We calculate the electron affinity, ionisation energy and band gap of 19 films with (11-20) faces with PBEsol, using GPAW 26.7.0, and collect the results in the table below. The crystal structures were relaxed with PBE before these calculations.

```json
[
  {"crystal": "SiPbC2(11-20)", "crystal structure": "R3m", "film": "6.8 Å", "electron affinity (eV)": 3.6, "ionisation energy (eV)": 3.793, "band gap (eV)": 0.2},
  {"crystal": "GeTe(11-20)", "crystal structure": "R3m", "film": "4.2 Å", "electron affinity (eV)": 4.0, "ionisation energy (eV)": 4.587, "band gap (eV)": 0.6},
  {"crystal": "Ga3Sb2As(11-20)", "crystal structure": "P3m1", "film": "6.4 Å", "electron affinity (eV)": 4.5, "ionisation energy (eV)": 4.697, "band gap (eV)": 0.2},
  {"crystal": "MnCdSe2(11-20)", "crystal structure": "R3m", "film": "8.6 Å", "electron affinity (eV)": 4.4, "ionisation energy (eV)": 4.884, "band gap (eV)": 0.5},
  {"crystal": "Al2GaSb3(11-20)", "crystal structure": "P3m1", "film": "4.4 Å", "electron affinity (eV)": 3.6, "ionisation energy (eV)": 4.926, "band gap (eV)": 1.4},
  {"crystal": "GaInSb2(11-20)", "crystal structure": "P3m1", "film": "6.8 Å", "electron affinity (eV)": 4.4, "ionisation energy (eV)": 4.958, "band gap (eV)": 0.6},
  {"crystal": "AlInSbAs(11-20)", "crystal structure": "R3m", "film": "6.6 Å", "electron affinity (eV)": 4.7, "ionisation energy (eV)": 5.006, "band gap (eV)": 0.3},
  {"crystal": "Al2GaSb2As(11-20)", "crystal structure": "P3m1", "film": "4.3 Å", "electron affinity (eV)": 3.5, "ionisation energy (eV)": 5.073, "band gap (eV)": 1.6},
  {"crystal": "MgBeO2(11-20)", "crystal structure": "P3m1", "film": "9.1 Å", "electron affinity (eV)": 1.9, "ionisation energy (eV)": 5.428, "band gap (eV)": 3.5},
  {"crystal": "SiC(11-20)", "crystal structure": "wurtzite", "film": "4.6 Å, H-capped", "electron affinity (eV)": 1.9, "ionisation energy (eV)": 5.470, "band gap (eV)": 3.5},
  {"crystal": "Ga2AsP(11-20)", "crystal structure": "P3m1", "film": "4.0 Å", "electron affinity (eV)": 3.7, "ionisation energy (eV)": 5.558, "band gap (eV)": 1.9},
  {"crystal": "Be2Cd2TeS3(11-20)", "crystal structure": "P3m1", "film": "5.9 Å", "electron affinity (eV)": 3.7, "ionisation energy (eV)": 5.625, "band gap (eV)": 1.9},
  {"crystal": "Cd3Hg3Te2S4(11-20)", "crystal structure": "–", "film": "7 Å, S at the surface", "electron affinity (eV)": 5.0, "ionisation energy (eV)": 5.638, "band gap (eV)": 0.6},
  {"crystal": "GaInN2(11-20)", "crystal structure": "–", "film": "7 Å, Ga at the surface", "electron affinity (eV)": 4.9, "ionisation energy (eV)": 5.736, "band gap (eV)": 0.8},
  {"crystal": "Mg3TeSeS(11-20)", "crystal structure": "P3m1", "film": "8.6 Å", "electron affinity (eV)": 3.6, "ionisation energy (eV)": 5.820, "band gap (eV)": 2.2},
  {"crystal": "ZnSe(11-20)", "crystal structure": "wurtzite", "film": "8.1 Å", "electron affinity (eV)": 3.9, "ionisation energy (eV)": 5.911, "band gap (eV)": 2.0},
  {"crystal": "ZnCdSeS(11-20)", "crystal structure": "P3m1", "film": "4.1 Å", "electron affinity (eV)": 3.7, "ionisation energy (eV)": 6.156, "band gap (eV)": 2.5},
  {"crystal": "ZnS(11-20)", "crystal structure": "wurtzite", "film": "5.8 Å", "electron affinity (eV)": 3.6, "ionisation energy (eV)": 6.283, "band gap (eV)": 2.7},
  {"crystal": "BN(11-20)", "crystal structure": "wurtzite", "film": "5.1 Å", "electron affinity (eV)": 2.7, "ionisation energy (eV)": 6.513, "band gap (eV)": 3.9}
]
```

If you average the band gap over the 3 crystals that contain indium, you get 0.6 eV. For the remaining crystals you get 1.8 eV. You can see a tendency for the ionisation energy to be higher where the band gap is larger.

MgBeO2(11-20) does not fit this tendency: its band gap is larger than that of GaInN2(11-20) (3.5 eV against 0.8 eV), yet its ionisation energy is lower, 5.428 eV against 5.736 eV. Another exception appears for SiC(11-20) and ZnSe(11-20). The band gap of SiC(11-20) is larger than that of ZnSe(11-20), at 3.5 eV versus 2.0 eV, but SiC(11-20) has a lower ionisation energy: 5.470 eV compared with 5.911 eV.